**Table of electron affinity and minimum direct gap for sheets that contain gallium**

Each of the 6 sheets that contain gallium in the table has its electron affinity and minimum direct gap listed, as calculated with r2SCAN+rVV10 in VASP 6.6.1. These calculations start from structures that had already been relaxed with r2SCAN+D3(BJ).

```
crystal              form  electron affinity (eV)  minimum direct gap (eV)
Ga2In4TeSe5  single layer                     4.3                    1.501
GaInSe2          2 layers                     4.2                    1.593
Ga5InTe6         2 layers                     3.9                    1.617
Al2GaTe3         2 layers                     3.3                    1.930
GaS              2 layers                     3.6                    2.620
GaSe         single layer                     3.5                    2.641
```

The minimum direct gap and the electron affinity tend to move in opposite directions: a larger minimum direct gap usually comes with a smaller electron affinity. An exception appears with GaS (minimum direct gap 2.620 eV, electron affinity 3.6 eV) and Al2GaTe3 (minimum direct gap 1.930 eV, electron affinity 3.3 eV): the crystal with the larger minimum direct gap, GaS, has the larger electron affinity. No crystal here exceeds the minimum direct gap of GaSe, which is 2.641 eV, and none falls below that of Ga2In4TeSe5, which is 1.501 eV.